The table below lists shear modulus, band gap and bulk modulus for 7 crystals with the zinc-blende structure. All values were calculated with AM05 in Quantum ESPRESSO 7.5.

```
crystal  shear modulus (GPa)  band gap (eV)  bulk modulus (GPa)
GaP                    52.92           1.53                82.1
AlP                    46.03           1.50                84.6
BP                    163.33           1.10               167.0
InP                    32.71           0.58                64.0
GaAs                   43.58           0.40                68.2
InAs                   27.17           0.00                53.6
CdO                    17.45           0.00               100.0
```

- The series BP 1.10 eV, AlP 1.50 eV, GaP 1.53 eV, InP 0.58 eV changes only one element, down the periodic table. The band gap is not monotonic here.
- Crystals with a larger band gap mostly have a higher shear modulus as well. It is a tendency, not a strict rule.
- Compare GaP with BP. GaP has the larger band gap of the two, 1.53 eV against 1.10 eV. Its shear modulus is still lower, 52.92 GPa against 163.33 GPa.
- Averaged over the 4 crystals that contain phosphorus, the band gap is 1.18 eV. For the rest it is 0.13 eV.